## On the lattice parameter b, lattice parameter a and maximum zone-centre phonon frequency without LO shift of crystals of space group Pnnm that contain tellurium

We consider here 6 crystals of space group Pnnm that contain tellurium, whose lattice parameter b, lattice parameter a and maximum zone-centre phonon frequency without LO shift were computed with PBEsol in VASP 6.6.1 and are listed in the table that follows. The column giving the mean atomic mass is derived from the formula, not from the calculations.

| crystal | b (Å) | a (Å) | max. phonon at Γ, no LO shift (cm⁻¹) | mean atomic mass (u) |
|---|---|---|---|---|
| MoTe2 | 6.758 | 5.9681 | 234 | 117.0 |
| FeTe2 | 6.161 | 5.1729 | 278 | 103.7 |
| IrTe2 | 6.403 | 5.4574 | 196 | 149.1 |
| CoTe2 | 6.192 | 5.2587 | 232 | 104.7 |
| RhTe2 | 6.402 | 5.3957 | 201 | 119.4 |
| RuTe2 | 6.382 | 5.2659 | 243 | 118.8 |

The lattice parameter a and the lattice parameter b place the crystals in one and the same order throughout.